Calculated densities of states near the Fermi level for crystals that contain gallium

The table lists densities of states near the Fermi level for 8 crystals that contain gallium, calculated at the rSCAN level with GPAW 26.7.0. The geometries were relaxed with rev-vdW-DF2 prior to these calculations. Values of mean atomic mass come from the chemical formula rather than from the calculations.

| crystal | structure | DOS within 0.2 eV of the Fermi level (states/eV per atom) | mean atomic mass (u) |
|---|---|---|---|
| Ga2Ge2Te5 | P-3m1 | 0.336 | 103 |
| Ga4P | P-43m | 0.342 | 62 |
| GaBPN | P-6m2 | 0.238 | 31 |
| GaGe2SbTe5 | P3m1 | 0.247 | 108 |
| Ga4As | P-43m | 0.359 | 71 |
| Ga2Ge2Se5 | P-3m1 | 0.143 | 76 |
| Ga2SbCl | P-6m2 | 0.210 | 74 |
| ScGaGe2Te5 | P3m1 | 0.374 | 100 |

In this set, densities of states near the Fermi level and mean atomic masses vary without any clear connection. Among these crystals, the highest density of states near the Fermi level belongs to ScGaGe2Te5 and the lowest density of states near the Fermi level to Ga2Ge2Se5. A close density of states near the Fermi level, 0.336 states/eV per atom against 0.342 states/eV per atom, does not give Ga2Ge2Te5 and Ga4P a close mean atomic mass, which is 103 u against 62 u.